### Computed shear modulus, mean nearest-neighbour distance and maximum zone-centre phonon frequency without LO shift for a set of crystals of space group C2/m

Listed in this table are 10 crystals of space group C2/m, together with their shear modulus, mean nearest-neighbour distance and maximum zone-centre phonon frequency without LO shift. All values were calculated with PET-OMat-S using UPET 0.3.1.

\begin{tabular}{lrrr}
\hline
crystal & shear modulus (GPa) & mean nearest-neighbour distance (Å) & max. phonon at Γ, no LO shift (cm⁻¹) \\
\hline
Al6In & 14.32 & 2.85 & 305.6 \\
Pb7Te6Se & 17.64 & 3.22 & 112.1 \\
Zr4ZnPt & 40.76 & 2.91 & 213.3 \\
Ca2ZrPtO6 & 63.59 & 2.12 & 684.0 \\
Ta6CN2 & 103.04 & 2.19 & 640.8 \\
Zr2HfCrN4 & 119.42 & 2.19 & 570.1 \\
TiNb2N3 & 124.75 & 2.14 & 597.8 \\
Ta4NbCrC4 & 132.53 & 2.16 & 705.3 \\
ZrHfTiN3 & 134.93 & 2.20 & 650.4 \\
Hf2SiN3 & 145.13 & 2.06 & 665.2 \\
\hline
\end{tabular}

The values of shear modulus lie between 14.32 GPa, found for Al6In, and 145.13 GPa, found for Hf2SiN3. In general, a higher shear modulus is accompanied by a higher maximum zone-centre phonon frequency without LO shift, though the relation is not strict. Compare TiNb2N3 and Ca2ZrPtO6: the shear modulus is higher for TiNb2N3 (124.75 GPa against 63.59 GPa), whereas the maximum zone-centre phonon frequency without LO shift of TiNb2N3 is lower (597.8 cm⁻¹ against 684.0 cm⁻¹). This does not follow the tendency. Taking separately the 5 crystals that contain nitrogen, one obtains a mean shear modulus of 125.45 GPa. The remaining crystals give 53.77 GPa.